The table lists 17 crystals that contain oxygen with their maximum atomic spin moments, calculated with WC in FLEUR. Relaxation of the structures had been done with r2SCAN in advance. Mean atomic masses are taken from the formulas, not from the calculations.

```
crystal                    mean atomic mass (u)  max. spin moment of an atom (μB)
FeSbO2F2 (C2/c)                              41                               3.9
Fe2O3 (R-3c)                                 32                               3.2
MnCuO2 (I4_122)                              38                               3.1
Ba2CoMoO6 (Fm-3m)                            53                               2.6
BaMnO3 (P6_3/mmc)                            48                               2.6
BaSrMn2O6 (P-6m2)                            43                               2.6
SrMnO3 (P6_3/mmc)                            38                               2.5
YCrO3 (Pnma)                                 38                               2.5
LaCrO3 (cubic perovskite)                    48                               2.4
V2AlO4 (spinel)                              28                               1.7
VInO3 (R3c)                                  43                               1.7
NiO (CsCl type)                              37                               1.4
Sr2ZrRuO6 (P4/mmm)                           46                               1.2
SrRuO3 (cubic perovskite)                    47                               1.0
VSnO4 (Cmmm)                                 39                               0.9
Ti3VO8 (Cmmm)                                27                               0.8
Ba2TiRuO6 (P4/mmm)                           52                               0.5
```

The mean atomic mass does not follow the maximum atomic spin moment in any clear way here. Of all entries, the maximum atomic spin moment is largest for FeSbO2F2, at 3.9 μB, and smallest for Ba2TiRuO6, at 0.5 μB. A mean maximum atomic spin moment of 0.9 μB is found for the 3 crystals that contain ruthenium, against 2.3 μB for the rest.